### Films that contain chlorine: ionisation energy, mean nearest-neighbour distance and minimum direct gap

This table holds calculated ionisation energy, mean nearest-neighbour distance and minimum direct gap for 6 films that contain chlorine. The method was PBEsol, and the program was the unnamed code.

```
crystal             crystal structure    film  ionisation energy (eV)  mean nearest-neighbour distance (Å)  minimum direct gap (eV)
Zn6As3BrCl2(10-10)               P31m  18.5 Å                   4.675                                2.364                     0.23
Cs3Rb3IBr2Cl3(100)               Cmm2   8.7 Å                   5.064                                3.425                     3.69
AgCl(110)                   rock salt  21.2 Å                   5.450                                2.681                     0.87
Cs2TeCl6(111)                   Fm-3m   6.0 Å                   6.061                                2.766                     2.98
NaLiCl2(11-20)                   R-3m   5.6 Å                   6.173                                2.523                     4.37
SrCl2(100)                       Pnnm   6.6 Å                   7.541                                2.792                     5.19
```

Of all entries, SrCl2(100) shows the largest minimum direct gap, 5.19 eV. At the other end is Zn6As3BrCl2(10-10), with 0.23 eV. In most cases, where the minimum direct gap is larger, the ionisation energy is higher. Compare Cs3Rb3IBr2Cl3(100) and AgCl(110). Cs3Rb3IBr2Cl3(100) has the larger minimum direct gap, 3.69 eV against 0.87 eV. Its ionisation energy, 5.064 eV, is still lower than the 5.450 eV of AgCl(110).